## Band gap and effective hole mass of crystals that contain oxygen, a worked exercise

The band gap and effective hole mass of 7 crystals that contain oxygen appear in the table that follows. They come from calculations with LDA, carried out in SIESTA 5.4.2. The mean atomic mass listed here is fixed by the formula and is not part of the computed data.

```
crystal	structure	band gap (eV)	hole mass (mₑ)	mean atomic mass (u)
NbInO4	C2/m	3.44	2.8	45.29
Y2TaNbO8	P2	3.45	1.8	48.30
Zr2Si2SO7	Cm	2.69	1.5	31.89
ZrTi2Pb3O9	Cmmm	1.99	0.4	63.50
SiGe3O8	Immm	2.08	1.2	31.16
SiGeO4	Cmmm	2.93	1.3	27.45
MgZn2CdO4	Amm2	0.78	0.5	41.43
```

Of all the crystals listed, NbInO4 has the largest effective hole mass (2.8 mₑ) and ZrTi2Pb3O9 the smallest (0.4 mₑ). As a general tendency, where the effective hole mass is larger, the band gap is larger too. This does not hold for every pair. Although the effective hole mass of NbInO4 (2.8 mₑ) is larger than that of Y2TaNbO8 (1.8 mₑ), the band gap of NbInO4 is smaller: 3.44 eV against 3.45 eV. Band gaps calculated with LDA are usually smaller than measured ones.